### Crystals of the NiAs type that contain antimony: lattice parameter c, volume per atom and density

The lattice parameter c, volume per atom and density given here for 6 crystals of the NiAs type that contain antimony are computed values. They come from revTPSS calculations carried out with VASP 6.6.1. The mean atomic mass in the table comes from the formula alone. No calculation was needed for it.

| crystal | c (Å) | volume per atom (Å³) | mean atomic mass (u) | density (g/cm³) |
|---|---|---|---|---|
| WSb | 5.1818 | 21.1 | 152.8 | 12.0 |
| MoSb | 5.2307 | 20.9 | 108.9 | 8.6 |
| MnSb | 5.5213 | 19.4 | 88.3 | 7.6 |
| PdSb | 5.5755 | 20.1 | 114.1 | 9.4 |
| CrSb | 5.7931 | 19.6 | 86.9 | 7.4 |
| InSb | 7.3348 | 27.7 | 118.3 | 7.1 |

The volume per atom of InSb is the largest in this set, at 27.7 Å³. At the other end, MnSb has a volume per atom of 19.4 Å³. In this table, mean atomic mass and volume per atom mostly rise together. A few crystals may depart from this. The trend does not hold for WSb and InSb. WSb has a higher mean atomic mass than InSb (152.8 u and 118.3 u). Its volume per atom of 21.1 Å³ is still smaller than the 27.7 Å³ of InSb. For CrSb 19.6 Å³, MoSb 20.9 Å³, WSb 21.1 Å³, the volume per atom increases monotonically. The only change along the series is one element descending its group.